You'll find 8 oxygen vacancies listed below together with their gap between filled and empty levels and defect formation energy, each calculated with PBE using CP2K 2026.2.

<table>
<tr><th>crystal</th><th>crystal structure</th><th>defect</th><th>gap between filled and empty levels (eV)</th><th>defect formation energy (eV)</th></tr>
<tr><td>ScAl3O6</td><td>R3</td><td>O vacancy (site 2 of 2), cell of 39 atoms</td><td>1.997</td><td>6.551</td></tr>
<tr><td>ZrHfSi2O8</td><td>I-4m2</td><td>O vacancy (site 2 of 2), cell of 35 atoms</td><td>2.875</td><td>5.600</td></tr>
<tr><td>Si2GeO6</td><td>C2</td><td>O vacancy (site 2 of 3), cell of 35 atoms</td><td>4.099</td><td>5.227</td></tr>
<tr><td>Ba2ZrSnO6</td><td>Fm-3m</td><td>O vacancy, cell of 39 atoms</td><td>2.357</td><td>4.238</td></tr>
<tr><td>MnO</td><td>R-3m</td><td>O vacancy, cell of 27 atoms</td><td>0.714</td><td>4.214</td></tr>
<tr><td>Mg2GeO4</td><td>Imma</td><td>O vacancy (site 4 of 4), cell of 27 atoms</td><td>2.044</td><td>4.048</td></tr>
<tr><td>HfSnO4</td><td>F-43m</td><td>O vacancy, cell of 23 atoms</td><td>3.043</td><td>3.615</td></tr>
<tr><td>ZrTi2GeO8</td><td>Pm</td><td>O vacancy (site 4 of 8), cell of 23 atoms</td><td>2.152</td><td>3.046</td></tr>
</table>

The O vacancy in Si2GeO6 has the largest gap between filled and empty levels in the table, at 4.099 eV, and the O vacancy in MnO the smallest, at 0.714 eV. The gap between filled and empty levels and the defect formation energy seem to vary quite independently of each other in these crystals.